# Calculated values of work function and density of states near the Fermi level for films that contain rhodium

For 13 films that contain rhodium, the table gives the work function and density of states near the Fermi level. The values come from calculations with PBEsol, carried out in VASP 6.6.1. The structures used here come from an earlier relaxation with PBE.

```
crystal         crystal structure                     film  work function (eV)  DOS within 0.2 eV of the Fermi level (states/eV per atom)
AuRhPb4(100)                 I422                   10.7 Å                 3.8                                                        0.6
RhRu3(001)                   Cmcm                    8.6 Å                 5.2                                                        1.2
AlRh(110)               CsCl type                   12.7 Å                 5.0                                                        0.3
Al2CoRh(110)               P4/mmm                    8.3 Å                 4.9                                                        0.6
Nb2Rh3Ir3(111)                  –   9 Å, Rh at the surface                 5.0                                                        0.9
FeRh(110)               CsCl type                    6.4 Å                 4.9                                                        0.9
NiRh2(001)                      –  12 Å, Ni at the surface                 4.8                                                        1.7
PtRhPb4(110)                 Cmme                   10.1 Å                 4.1                                                        0.7
Rh2Ir(001)                      –  12 Å, Ir at the surface                 5.7                                                        1.4
RhRu(001)                    C2/m                   18.5 Å                 4.7                                                        1.3
CdRh2Pb3(110)                Fmm2                   10.0 Å                 4.1                                                        0.7
FeRh2(001)                      –  12 Å, Fe at the surface                 4.3                                                        1.6
CoRh(10-10)                  R-3m                    6.1 Å                 4.7                                                        1.6
```

At 5.7 eV, the work function of Rh2Ir(001) is the largest in the table. At the other end stands AuRhPb4(100), with 3.8 eV. Within this set, knowing the work function of a crystal says little about its density of states near the Fermi level. For the 3 crystals that contain lead, the mean work function is 4.0 eV. It is 4.9 eV for all other crystals.